## Comparison of density of states near the Fermi level, formation energy, mean nearest-neighbour distance and Fermi velocity across crystals of four elements

This page collects the density of states near the Fermi level, formation energy, mean nearest-neighbour distance and Fermi velocity of 8 crystals of four elements, as calculated with optB88-vdW in VASP.

| crystal | structure | DOS within 0.2 eV of the Fermi level (states/eV per atom) | formation energy (eV/atom) | mean nearest-neighbour distance (Å) | mean Fermi velocity (×10⁵ m/s) |
|---|---|---|---|---|---|
| AlCuAgPt | Pmmm | 0.4 | -0.36 | 2.66 | 7.34 |
| CuAgIrRu | P3m1 | 0.8 | 0.17 | 2.66 | 4.47 |
| CuAgRhIr | P3m1 | 1.0 | 0.14 | 2.68 | 3.66 |
| LuYZrTa | Pmm2 | 1.0 | 0.20 | 3.10 | 2.52 |
| MnInFeCo | F-43m | 1.4 | 0.21 | 2.60 | 1.67 |
| MnFeCoSn | F-43m | 0.8 | 0.03 | 2.58 | 1.60 |
| MnFeCoGe | F-43m | 0.6 | -0.16 | 2.47 | 1.58 |
| MnGaFeCo | F-43m | 1.0 | -0.14 | 2.46 | 1.07 |

MnInFeCo has the highest formation energy in the table, at 0.21 eV/atom, while AlCuAgPt has the lowest formation energy, at -0.36 eV/atom. Broadly speaking, crystals whose density of states near the Fermi level is higher mostly have a higher formation energy too. This does not hold for MnGaFeCo and CuAgIrRu. The density of states near the Fermi level of MnGaFeCo is higher (1.0 states/eV per atom against 0.8 states/eV per atom), but its formation energy of -0.14 eV/atom is lower than the 0.17 eV/atom of CuAgIrRu.